# Calculated formation energy and minimum direct gap of crystals that contain boron

Using VASP 6.6.1 at the PBEsol level, we calculated the formation energy and minimum direct gap of 8 crystals that contain boron. The table summarizes the results.

```
crystal      structure  formation energy (eV/atom)  minimum direct gap (eV)
Ga2B3N5             Cm                       -0.81                     3.61
LaScB2S6           R-3                       -1.15                     2.01
Al7BP8             R3m                       -0.44                     1.00
YGa2BN4             Pm                       -0.66                     1.75
Al5B2Sb2As5        R3m                       -0.15                     0.79
B3SbO6              C2                       -2.23                     4.28
ScIn2B3N6         P31m                       -0.29                     1.80
GaCu2BS4         I-42m                       -0.48                     0.70
```

In most cases, the minimum direct gap is smaller where the formation energy is higher. ScIn2B3N6 departs from this trend: its formation energy of -0.29 eV/atom exceeds the -0.48 eV/atom of GaCu2BS4, yet its minimum direct gap of 1.80 eV is larger than the 0.70 eV of GaCu2BS4. Al5B2Sb2As5 has the highest formation energy in the table at -0.15 eV/atom, while B3SbO6 has the lowest at -2.23 eV/atom.